Mean nearest-neighbour distance and maximum zone-centre phonon frequency without LO shift for a set of crystals of space group P4/nmm

Listed are 17 crystals of space group P4/nmm together with their mean nearest-neighbour distance and maximum zone-centre phonon frequency without LO shift. The numbers come from calculations with LDA, run in VASP 6.6.1.

\begin{tabular}{lrr}
\hline
crystal & mean nearest-neighbour distance (Å) & max. phonon at Γ, no LO shift (cm⁻¹) \\
\hline
LiNiBC & 1.747 & 1249 \\
PbO & 2.303 & 443 \\
YClO & 2.458 & 537 \\
BaCuSF & 2.462 & 312 \\
CaClF & 2.495 & 358 \\
NaCuS & 2.520 & 282 \\
BaCuSeF & 2.522 & 286 \\
TiCu & 2.536 & 316 \\
BaCdPF & 2.624 & 300 \\
BaCdAsF & 2.668 & 262 \\
PtW & 2.703 & 219 \\
BaAgTeF & 2.715 & 248 \\
NaAgSe & 2.785 & 181 \\
KCuTe & 2.879 & 158 \\
BaHI & 2.901 & 817 \\
KMgSb & 3.102 & 272 \\
KNaTe & 3.184 & 194 \\
\hline
\end{tabular}

By and large, the mean nearest-neighbour distance and the maximum zone-centre phonon frequency without LO shift move in opposite directions here: where the mean nearest-neighbour distance is larger, the maximum zone-centre phonon frequency without LO shift is usually lower. BaHI runs against this trend. Its mean nearest-neighbour distance is larger than that of NaCuS (2.901 Å against 2.520 Å), yet its maximum zone-centre phonon frequency without LO shift is higher (817 cm⁻¹ against 282 cm⁻¹).

Whether a crystal in this list can be made is a separate question that such calculations do not answer, and some exist only on paper.